Films that contain copper: mean nearest-neighbour distance, work function and surface energy

Calculated mean nearest-neighbour distance, work function and surface energy for 12 films that contain copper are given in the table. The calculations used PBE as implemented in the unnamed plane-wave code.

<table>
<tr><th>crystal</th><th>crystal structure</th><th>film</th><th>mean nearest-neighbour distance (Å)</th><th>work function (eV)</th><th>surface energy (J/m²)</th></tr>
<tr><td>BaSrCuO3(100)</td><td>Pmmn</td><td>3.7 Å</td><td>2.12</td><td>1.3</td><td>0.65</td></tr>
<tr><td>Cu2GeSe3(010)</td><td>Imm2</td><td>17.8 Å</td><td>2.39</td><td>4.8</td><td>0.23</td></tr>
<tr><td>Ni2Cu5(11-20)</td><td>R-3m</td><td>3.8 Å</td><td>2.43</td><td>4.4</td><td>1.78</td></tr>
<tr><td>GaCoCuAs(010)</td><td>Pmn2_1</td><td>5.8 Å</td><td>2.43</td><td>4.4</td><td>1.45</td></tr>
<tr><td>Al5Cu3Rh2(010)</td><td>Cm</td><td>4.1 Å</td><td>2.47</td><td>4.4</td><td>1.44</td></tr>
<tr><td>Al5NiCu4(010)</td><td>Cm</td><td>4.1 Å</td><td>2.47</td><td>4.5</td><td>1.35</td></tr>
<tr><td>Al2CuIr(110)</td><td>Cmme</td><td>10.8 Å</td><td>2.53</td><td>4.7</td><td>1.57</td></tr>
<tr><td>Cu5Pt(010)</td><td>C2/m</td><td>11.8 Å</td><td>2.56</td><td>4.5</td><td>1.44</td></tr>
<tr><td>AlCuAg(100)</td><td>I4mm</td><td>11.0 Å</td><td>2.60</td><td>4.2</td><td>1.25</td></tr>
<tr><td>Hf2CuPt(110)</td><td>P4/mmm</td><td>4.7 Å</td><td>2.69</td><td>4.0</td><td>1.65</td></tr>
<tr><td>CuBi(11-20)</td><td>NiAs type</td><td>6.6 Å</td><td>2.69</td><td>4.3</td><td>0.59</td></tr>
<tr><td>CuAuSn8(010)</td><td>C222</td><td>18.3 Å</td><td>2.80</td><td>4.0</td><td>0.34</td></tr>
</table>

Comparing the work function with the surface energy across the table, no consistent relation emerges. The highest surface energy in the table belongs to Ni2Cu5(11-20) (1.78 J/m²), and the lowest to Cu2GeSe3(010) (0.23 J/m²).